For 10 crystals of space group P-3m1, the density, volume per atom and formation energy were determined by calculation. The method was PBE+D3(BJ) and the code was Quantum ESPRESSO 7.5. The mean atomic mass requires no calculation, as it is fixed by the chemical formula.

```
crystal    density (g/cm³)  volume per atom (Å³)  formation energy (eV/atom)  mean atomic mass (u)
LaIBr                  5.3                 35.87                      -1.827                   115
Bi2Te                  9.1                 33.35                      -0.092                   182
Bi3Te2Se               8.3                 32.01                      -0.224                   160
BiSe                   8.2                 28.98                      -0.332                   144
Li2Ag4Se3              6.7                 18.70                      -0.268                    76
Li2Ag4S3               5.8                 17.23                      -0.334                    60
Ca2HN                  2.5                 15.62                      -0.843                    24
AlBP2                  2.8                 15.00                       0.059                    25
CdCu2SnO4              6.8                 12.98                      -0.697                    53
Mg4H2O5                3.1                  8.61                      -2.334                    16
```

On the whole, the data show a positive tendency, with a larger volume per atom mostly found alongside a higher mean atomic mass. One exception is Bi3Te2Se relative to LaIBr. The mean atomic mass is 160 u for Bi3Te2Se and 115 u for LaIBr, but the volume per atom of Bi3Te2Se, 32.01 Å³, is smaller than the 35.87 Å³ of LaIBr.